Calculations with GPAW at the r2SCAN level yielded the formation energies reported below for 8 crystals of space group Amm2 that contain ruthenium. The mean atomic mass requires no calculation, as it is fixed by the chemical formula.

| crystal | mean atomic mass (u) | formation energy (eV/atom) |
|---|---|---|
| RuW3Mo2 | 140.75 | 0.1143 |
| Ta2Ru3MoSi3 | 93.92 | -0.5726 |
| TiTaNb2Ru4 | 102.36 | -0.4197 |
| TiAlRu | 58.64 | -0.4662 |
| TaAlRu | 103.00 | -0.3887 |
| Ti2Ta2AlRu5 | 99.00 | -0.7022 |
| NbAlRu | 73.65 | -0.3977 |
| RuW | 142.45 | 0.0887 |

- Among the crystals in the table, RuW3Mo2 has the highest formation energy (0.1143 eV/atom), whereas Ti2Ta2AlRu5 has the lowest (-0.7022 eV/atom).
- A higher formation energy is mostly found in crystals whose mean atomic mass is also higher.
- Not all pairs follow the trend. For Ti2Ta2AlRu5, the mean atomic mass is higher than for TiAlRu (99.00 u against 58.64 u), while the formation energy of Ti2Ta2AlRu5 (-0.7022 eV/atom) is lower than that of TiAlRu (-0.4662 eV/atom).
- Averaged over the 4 crystals that contain tantalum, the formation energy is -0.5208 eV/atom, compared with -0.1652 eV/atom for the others.